Calculated work function, surface energy and density of states near the Fermi level of films that contain hafnium

This table contains calculated work function, surface energy and density of states near the Fermi level for 13 films that contain hafnium. Method: PBEsol. Program: GPAW 26.7.0.

| crystal | crystal structure | film | work function (eV) | surface energy (J/m²) | DOS within 0.2 eV of the Fermi level (states/eV per atom) |
|---|---|---|---|---|---|
| HfH2(100) | I4/mmm | 5.2 Å | 2.8 | 2.1 | 0.3 |
| Hf6C5(110) | C2/m | 9.3 Å | 2.9 | 3.0 | 0.4 |
| HfMoN2(11-20) | P-6m2 | 7.2 Å | 3.2 | 1.4 | 0.3 |
| ScHf5(10-10) | P-62m | 9.5 Å | 3.3 | 2.2 | 0.9 |
| ZrHf(11-20) | WC type | 4.8 Å | 3.4 | 1.9 | 1.3 |
| HfTa2C3(001) | Cmcm | 6.7 Å | 3.4 | 1.8 | 0.2 |
| ZrHfN2(010) | C2/m | 4.8 Å | 3.5 | 3.1 | 0.6 |
| Hf2Ge(101) | I4/mcm | 4.1 Å | 3.8 | 2.1 | 1.1 |
| HfTiNb2C4(010) | C2/m | 4.7 Å | 3.9 | 3.8 | 0.6 |
| Hf3Ti2C5(010) | Immm | 6.8 Å | 4.1 | 1.9 | 0.2 |
| ZrHfC2(110) | P4/mmm | 11.6 Å | 4.2 | 1.9 | 0.2 |
| Hf2GaSi(100) | Pmn2_1 | 5.6 Å | 4.2 | 2.1 | 0.7 |
| HfTa3(010) | Cmmm | 4.7 Å | 4.6 | 2.3 | 1.8 |

Across the table, the work function ranges from 2.8 eV for HfH2(100) to 4.6 eV for HfTa3(010). In this set, the work function shows no clear dependence on the density of states near the Fermi level.